Density of states near the Fermi level and work function in sheets that contain vanadium

Listed below are 6 sheets that contain vanadium with their density of states near the Fermi level and work function, as computed with LDA in GPAW. These calculations used structures relaxed in advance with r2SCAN+D3(BJ).

| crystal | form | DOS within 0.2 eV of the Fermi level (states/eV per atom) | work function (eV) |
|---|---|---|---|
| VWMoS6 | single layer | 0.4 | 6.0 |
| VSe2 | 5 layers | 0.8 | 5.3 |
| VWS4 | 2 layers | 0.5 | 6.2 |
| V2Se | 3 layers | 0.8 | 4.3 |
| VSnSe4 | 2 layers | 0.6 | 5.7 |
| ZrHfV2Se8 | single layer | 0.6 | 5.6 |

In general, the density of states near the Fermi level is lower where the work function is larger. VWS4 and VWMoS6 are one exception. VWS4 has the larger work function of the two, 6.2 eV compared with 6.0 eV, while its density of states near the Fermi level, 0.5 states/eV per atom, is higher than that of VWMoS6, 0.4 states/eV per atom. The largest and smallest values of the work function are those of VWS4 (6.2 eV) and V2Se (4.3 eV).